**Data brief: band gaps of crystals of space group Pnnm**

This brief covers 10 crystals of space group Pnnm. Their band gaps were calculated with LAK, run in VASP 6.6.1. Structures come from an earlier relaxation with PBEsol. The mean atomic mass column follows directly from each formula and was not calculated.

| crystal | mean atomic mass (u) | band gap (eV) |
|---|---|---|
| InSe | 96.90 | 1.009 |
| InS | 73.44 | 1.610 |
| AlGaCu2O4 | 35.97 | 1.979 |
| MoSb2 | 113.16 | 0.000 |
| FeS2 | 39.99 | 1.455 |
| PtS2 | 86.40 | 0.000 |
| WSb2 | 142.45 | 0.000 |
| RuAs2 | 83.64 | 0.702 |
| FeP2 | 39.26 | 0.913 |
| InTe | 121.21 | 0.178 |

- Moving one element down its group gives InS 1.610 eV, InSe 1.009 eV, InTe 0.178 eV, and the band gap decreases at each step.
- The mean atomic mass and the band gap broadly run in opposite directions: crystals with a higher mean atomic mass generally have a smaller band gap.
- Compare InSe with RuAs2: the mean atomic mass is 96.90 u against 83.64 u, so higher for InSe, while the band gap of InSe is larger, 1.009 eV against 0.702 eV.
- InS and FeP2 also run against the tendency. The mean atomic mass of InS is higher (73.44 u versus 39.26 u), but its band gap is larger than that of FeP2 (1.610 eV versus 0.913 eV).